# Calculated density, formation energy and volume per atom for crystals of two elements

This table holds the density, formation energy and volume per atom of 16 crystals of two elements. The numbers come from PBEsol calculations run in GPAW. The column with mean atomic mass is not a result of the calculations. It follows directly from the formula.

```
crystal	density (g/cm³)	formation energy (eV/atom)	mean atomic mass (u)	volume per atom (Å³)
InSi (rock salt)	5.573	0.3651	71.45	21.3
CuS (rock salt)	5.692	-0.1632	47.80	13.9
BaGe3 (P6_3/mmc)	5.897	-0.4292	88.81	25.0
CuF (I4/mmm)	5.910	-0.7733	41.27	11.6
GaN (NiAs type)	7.094	-0.0492	41.87	9.8
Al3Pt (Cmmm)	7.629	-0.4697	69.01	15.0
Ga4Ni3 (C2/m)	7.630	-0.3204	65.00	14.1
RuSi (P2_13)	8.283	-0.6813	64.58	12.9
NbCu (R-3m)	8.724	0.2537	78.23	14.9
FeCo (WC type)	9.567	0.0895	57.39	10.0
AgRu (Cmmm)	11.470	0.6376	104.47	15.1
AuSn (NiAs type)	11.607	-0.2188	157.84	22.6
PtSe (P4_2/m)	11.687	-0.2762	137.03	19.5
WC (wurtzite)	13.165	0.4714	97.93	12.4
WMo (Amm2)	14.980	-0.0039	139.90	15.5
Ir2P (antifluorite)	16.242	-0.4210	138.47	14.2
```

- BaGe3 has the largest volume per atom in the table, with 25.0 Å³. GaN has the smallest volume per atom, with 9.8 Å³.
- As a rule, a larger volume per atom comes with a higher mean atomic mass. There may be exceptions.
- Not all crystals follow it. InSi has a larger volume per atom than Ir2P, 21.3 Å³ versus 14.2 Å³. Its mean atomic mass, however, is lower: 71.45 u versus 138.47 u.
- Ga4Ni3 and Ir2P have almost the same volume per atom, 14.1 Å³ and 14.2 Å³. Their mean atomic mass differs clearly: 65.00 u for Ga4Ni3, 138.47 u for Ir2P.